## Calculated density of states near the Fermi level and defect formation energy of point defects in crystals that contain germanium

The table lists density of states near the Fermi level and defect formation energy for 7 point defects in crystals that contain germanium. All values were calculated with r2SCAN in GPAW.

```json
[
  {"crystal": "Si4GeC3", "crystal structure": "Pm", "defect": "Si-on-Ge antisite, cell of 32 atoms", "DOS within 0.4 eV of the Fermi level (states/eV per atom)": 0.09, "defect formation energy (eV)": -0.3},
  {"crystal": "Si3Ge3C2", "crystal structure": "P3m1", "defect": "Si-on-Ge antisite (next to 1 Ge and 3 Si), cell of 32 atoms", "DOS within 0.4 eV of the Fermi level (states/eV per atom)": 0.11, "defect formation energy (eV)": -0.3},
  {"crystal": "Si2GeSn", "crystal structure": "P3m1", "defect": "H interstitial, cell of 33 atoms", "DOS within 0.4 eV of the Fermi level (states/eV per atom)": 0.11, "defect formation energy (eV)": 1.2},
  {"crystal": "Si3GeSnC3", "crystal structure": "P3m1", "defect": "Si-on-Sn antisite, cell of 32 atoms", "DOS within 0.4 eV of the Fermi level (states/eV per atom)": 0.12, "defect formation energy (eV)": -1.9},
  {"crystal": "Li2Ga2SiGe", "crystal structure": "P-4m2", "defect": "Si vacancy, cell of 23 atoms", "DOS within 0.4 eV of the Fermi level (states/eV per atom)": 0.12, "defect formation energy (eV)": 1.6},
  {"crystal": "W2Mo2Si5Ge3", "crystal structure": "Pm", "defect": "Mo vacancy (next to 5 Ge and 5 Si), cell of 23 atoms", "DOS within 0.4 eV of the Fermi level (states/eV per atom)": 0.14, "defect formation energy (eV)": 3.2},
  {"crystal": "SiGeSn", "crystal structure": "P3m1", "defect": "Ge vacancy (next to 4 Sn), cell of 23 atoms", "DOS within 0.4 eV of the Fermi level (states/eV per atom)": 0.24, "defect formation energy (eV)": 1.8}
]
```

Crystals with a higher density of states near the Fermi level mostly have a higher defect formation energy as well. The Si-on-Sn antisite in Si3GeSnC3 and the H interstitial in Si2GeSn go against this: the Si-on-Sn antisite in Si3GeSnC3 has the higher density of states near the Fermi level of the two (0.12 states/eV per atom against 0.11 states/eV per atom), yet its defect formation energy is lower, -1.9 eV against 1.2 eV. The density of states near the Fermi level is highest for the Ge vacancy in SiGeSn and lowest for the Si-on-Ge antisite in Si4GeC3, at 0.24 states/eV per atom and 0.09 states/eV per atom respectively.

These are neutral defects, and their energies take the pure elements as the source and sink of atoms.